### Computed Young's modulus and Poisson's ratio of crystals of space group P-42_1m

Below are Young's modulus and Poisson's ratio of 10 crystals of space group P-42_1m, calculated with SevenNet-0 using SevenNet.

| crystal | Young's modulus (GPa) | Poisson's ratio |
|---|---|---|
| MgBi2O6 | 115 | 0.3254 |
| TiSiO4 | 338 | 0.2691 |
| MgAs2O6 | 199 | 0.2693 |
| TlBiF4 | 22 | 0.3840 |
| MgTa2O6 | 205 | 0.2935 |
| Y2Si3As4O3 | 46 | 0.3661 |
| MgSb2O6 | 189 | 0.2856 |
| Y2Si3P4O3 | 75 | 0.3442 |
| HfGeO4 | 257 | 0.2831 |
| VGeO4 | 212 | 0.3323 |

On the whole, Poisson's ratio runs against Young's modulus: where the Young's modulus is higher, the Poisson's ratio tends to be lower. VGeO4 and MgSb2O6 go against this: VGeO4 has the higher Young's modulus of the two (212 GPa against 189 GPa), yet its Poisson's ratio is higher, 0.3323 against 0.2856. Split by whether they contain magnesium, the crystals differ in mean Poisson's ratio: 0.2934 for those 4, 0.3298 for the others. The Poisson's ratio is highest for TlBiF4 and lowest for TiSiO4, at 0.3840 and 0.2691 respectively. MgAs2O6 0.2693, MgSb2O6 0.2856, MgBi2O6 0.3254: one element steps down its group, and the Poisson's ratio goes up with each step.